### Net spin moments per atom across crystals of three elements

I ran LDA calculations in FLEUR MaX-R8.1 for 12 crystals of three elements. The table gives their net spin moments per atom. The structures were not relaxed with the method used here. That step was done with PBE. The mean atomic mass is not a result of the calculations. It follows from the formula.

```
crystal            net moment per atom (μB)  mean atomic mass (u)
Hf3Ti2Ta3 (Pmmm)                       0.00                   147
Mn3ZnTe4 (P-3m1)                       1.44                    93
Fe2CoNi (P4/mmm)                       1.93                    57
CoCu2Ag3 (P4mm)                        0.25                    85
MnPd2Sb (Heusler)                      1.06                    97
Mn3CoTe4 (P-3m1)                       1.46                    92
MnPtGe (P6_3/mmc)                      1.14                   108
Cr3SnN (Pm-3m)                         0.00                    58
NiCu2Ir (P3m1)                         0.00                    95
CeFeSi (P4/nmm)                        0.00                    75
Ru6SiGe (P4/mmm)                       0.00                    88
NaCrTe2 (R-3m)                         0.75                    83
```

With 57 u and 58 u, Fe2CoNi and Cr3SnN are close in mean atomic mass. In net spin moment per atom they are not, at 1.93 μB against 0.00 μB. Sorting by mean atomic mass doesn't bring the net spin moment per atom into any clear order. The mean net spin moment per atom is 1.27 μB for the 4 crystals that contain manganese. It is 0.37 μB for all others.